# Results for point defects in crystals that contain boron: maximum gap near the Fermi level, distance to the site's neighbours and change in volume per atom

The following table holds 17 point defects in crystals that contain boron together with their maximum gap near the Fermi level, distance to the site's neighbours and change in volume per atom, all calculated by me with r2SCAN in VASP.

```
crystal	crystal structure	defect	max. gap near the Fermi level (eV)	mean distance to neighbours (Å)	change in volume (%)
AlBO3	R-3c	16.7% P	1.9	1.82	18.85
GaBPN	Pmn2_1	Hg-doped, cell of 32 atoms	0.7	2.22	5.34
BPO4	I-4	Hg-doped, cell of 48 atoms	4.4	2.11	5.09
RbNa2BO3	Pmmn	Si-doped, cell of 28 atoms	1.6	1.63	4.72
BAs	zinc blende	12.5% Te	1.3	2.22	3.94
AlBPN	P3m1	Ge-doped, cell of 36 atoms	1.5	1.94	2.91
B2PN	R3m	Ge-doped, cell of 52 atoms	0.4	1.85	2.74
B3PN2	Cmc2_1	5.56% Si	1.8	1.81	2.66
B6P	R-3m	Se-doped, cell of 28 atoms	1.3	1.97	2.51
BaTiB2O6	R-3	Zr-doped, cell of 40 atoms	3.1	2.07	2.23
Al5B2P7	Imm2	In-doped, cell of 28 atoms	1.1	2.49	1.56
BSb	zinc blende	Be-doped, cell of 32 atoms	0.8	2.34	1.14
CrBO3	R-3c	H-doped, cell of 40 atoms	1.2	1.25	1.06
KNa2BN2	I4/mmm	Cu-doped, cell of 30 atoms	2.3	2.21	0.86
BP	zinc blende	S-doped, cell of 32 atoms	1.5	1.99	-0.16
B3As2P	Imm2	S-doped, cell of 30 atoms	1.3	2.02	-1.12
Al2BP3	P3m1	Si-doped, cell of 24 atoms	1.2	2.24	-1.65
```

Knowing the change in volume per atom of a crystal in this table tells me little about its distance to the site's neighbours.